I calculated the densities of states near the Fermi level of 12 crystals of space group Immm with PBE, using FLEUR MaX-R8.1, and the values are collected below. The calculations start from structures previously relaxed with PBEsol. The mean atomic mass is not a calculated result but follows from the formula.

```
crystal     mean atomic mass (u)  DOS within 0.2 eV of the Fermi level (states/eV per atom)
Ni6Pd                       65.5                                                        1.6
NbPSe                       67.6                                                        0.5
Hf3CN2                      95.9                                                        0.3
CoNi2Si6                    38.3                                                        0.1
NiAsTe                      87.1                                                        0.6
HfTi2V2N5                   44.6                                                        0.6
ZnNi4O5                     38.0                                                        0.4
ZnCd2TeSe2                  96.0                                                        0.2
Al2Cd                       55.5                                                        0.4
HfNb4N5                     62.0                                                        0.4
PtRu3                      124.6                                                        1.4
Hf2TiC3                     73.5                                                        0.1
```

I find no clear link between the density of states near the Fermi level and the mean atomic mass in this set.